The table lists 9 crystals of space group C2 together with their band gap, effective hole mass and effective electron mass, calculated with PBE in VASP 6.6.1. All calculations use structures relaxed beforehand with PBEsol.

```
crystal        band gap (eV)  hole mass (mₑ)  electron mass (mₑ)
Mg2Ag4SiGeTe8            0.4             0.2                0.09
LiAgP2Se6                0.6             0.4                0.54
NbVAg6O8                 1.0             1.3                1.54
Zn6Te5Se                 1.2             0.2                0.09
Cs2Ag2SiGeO6             1.6             1.2                0.42
GeSeS                    1.7             0.5                0.61
ScInSi2O7                3.7             2.3                0.54
LaYTa2O8                 4.0             2.1                1.39
Si3CO8                   5.9             2.2                0.53
```

The band gap ranges from 0.4 eV for Mg2Ag4SiGeTe8 to 5.9 eV for Si3CO8. Crystals with a larger effective hole mass tend to have a larger band gap as well.

An exception is NbVAg6O8 compared with GeSeS. Although NbVAg6O8 has the larger effective hole mass, 1.3 mₑ against 0.5 mₑ, its band gap of 1.0 eV is smaller than the 1.7 eV of GeSeS. Of the crystals listed, 4 contain silver. Their mean band gap is 0.9 eV, while that of the others is 3.3 eV.